### Computed distance to the site's neighbours, change in volume per atom and maximum gap near the Fermi level: point defects in crystals that contain molybdenum

Using VASP with r2SCAN+D3(BJ), we computed distance to the site's neighbours, change in volume per atom and maximum gap near the Fermi level for 9 point defects in crystals that contain molybdenum. The values follow.

| crystal | crystal structure | defect | mean distance to neighbours (Å) | change in volume (%) | max. gap near the Fermi level (eV) |
|---|---|---|---|---|---|
| WMo3Se5S3 | P3m1 | P-doped, cell of 36 atoms | 2.403 | -0.53 | 0.41 |
| WMoS4 | Pmma | P-doped, cell of 24 atoms | 2.407 | -0.78 | 0.57 |
| Mo4Se5S3 | P3m1 | 6.67% P | 2.418 | -1.26 | 0.52 |
| W3MoS8 | P-6m2 | 11.1% Ta | 2.436 | 0.39 | 0.49 |
| Mo2Se3S | P3m1 | 8.33% As | 2.507 | -0.92 | 0.30 |
| Mo2TeSeS2 | P3m1 | Cl-doped, cell of 24 atoms | 2.531 | -0.16 | 0.33 |
| MoSe2 | P6_3/mmc | 12.5% In | 2.667 | 3.32 | 0.56 |
| Mo2SeS3 | P2_1/m | Te-doped, cell of 24 atoms | 2.693 | 2.02 | 0.85 |
| MoSeS | P-3m1 | 8.33% Sb | 2.771 | 0.84 | 0.36 |

Values of change in volume per atom run from -1.26 % (Mo4Se5S3 with 6.67% P) up to 3.32 % (MoSe2 with 12.5% In). A larger change in volume per atom mostly goes with a larger distance to the site's neighbours. An exception: P-doped WMo3Se5S3 has the larger change in volume per atom (-0.53 % against -1.26 % for Mo4Se5S3 with 6.67% P) but a smaller distance to the site's neighbours (2.403 Å against 2.418 Å).